I ran PBE calculations in Quantum ESPRESSO 7.5 for 14 crystals of four elements, and the table gives the band gap, formation energy and mean nearest-neighbour distance that came out of them.

| crystal | band gap (eV) | formation energy (eV/atom) | mean nearest-neighbour distance (Å) |
|---|---|---|---|
| LaAlInAu3 (P2/m) | 0.00 | -0.583 | 2.84 |
| Cs3NbAl2B3 (P-62m) | 0.00 | 0.772 | 2.72 |
| In6Ni4CuAu (Immm) | 0.00 | -0.155 | 2.64 |
| Ga4Sb2AsP (P-4m2) | 0.00 | -0.219 | 2.53 |
| NiPtIr2Si4 (Pm) | 0.00 | -0.661 | 2.39 |
| Rb2TaNbO6 (P4/mmm) | 1.50 | -2.477 | 2.20 |
| Sr2ZrRuO6 (C2/m) | 0.00 | -2.552 | 2.12 |
| BaCa3Ti4O12 (Im-3m) | 1.85 | -3.081 | 2.12 |
| ZrTiCrN3 (Imm2) | 0.00 | -1.266 | 2.11 |
| TaNbAg2O6 (R-3) | 1.56 | -1.912 | 2.10 |
| TiAu2MoO6 (P4/mmm) | 0.00 | -1.264 | 2.07 |
| Ca2ScTaO6 (Pmm2) | 2.95 | -3.077 | 2.03 |
| LaScAl2O6 (Imm2) | 3.75 | -3.186 | 1.97 |
| K2ZrAl2O6 (R-3m) | 2.84 | -2.552 | 1.95 |

Of all the crystals here, LaAlInAu3 has the largest mean nearest-neighbour distance (2.84 Å), while K2ZrAl2O6 has the smallest (1.95 Å). On the whole, the formation energy is higher where the mean nearest-neighbour distance is larger, though not in every case. Compare Sr2ZrRuO6 with TiAu2MoO6. Although Sr2ZrRuO6 has the larger mean nearest-neighbour distance, 2.12 Å against 2.07 Å, its formation energy of -2.552 eV/atom is lower than that of TiAu2MoO6, -1.264 eV/atom. The band gaps here come from PBE, which usually gives values below the measured ones.